Electron affinity, band gap and ionisation energy across films that contain arsenic

So we have 10 films that contain arsenic. For each, the table shows the electron affinity, band gap and ionisation energy, calculated with PBEsol. The code was CP2K 2026.2. The geometries here were relaxed with r2SCAN first. These calculations used them as they were.

```
crystal             crystal structure    film  electron affinity (eV)  band gap (eV)  ionisation energy (eV)
Ga2BAs3(11-20)                   P3m1   3.9 Å                   3.819           1.59                     5.4
Ga2AsN(100)                    Pmn2_1   7.1 Å                   3.907           1.24                     5.2
GaInAs2(11-20)                   P3m1   8.3 Å                   3.938           1.19                     5.1
AlAs(110)                 zinc blende  16.1 Å                   4.397           0.92                     5.3
BaAgAs(11-20)                P6_3/mmc   4.6 Å                   2.607           0.84                     3.4
AlGa4Sb2As3(11-20)                R3m   8.3 Å                   3.928           0.80                     4.7
Ga2BSbAs2(11-20)                 P3m1   7.8 Å                   4.210           0.66                     4.9
Al2SbAs(11-20)                   P3m1   6.3 Å                   4.464           0.59                     5.1
Ga2In3As3P2(11-20)                R3m   6.2 Å                   4.598           0.44                     5.0
Ga3As2P(100)                    I-4m2   6.0 Å                   4.959           0.20                     5.2
```

The band gap runs from 0.20 eV for Ga3As2P(100) up to 1.59 eV for Ga2BAs3(11-20). Put the band gap next to the electron affinity. Mostly, when one goes up, the other goes down. The trend isn't perfect. Compare Ga2AsN(100) with BaAgAs(11-20). Band gap: 1.24 eV and 0.84 eV. Electron affinity: 3.907 eV and 2.607 eV. So Ga2AsN(100) has the larger band gap, but its electron affinity is larger.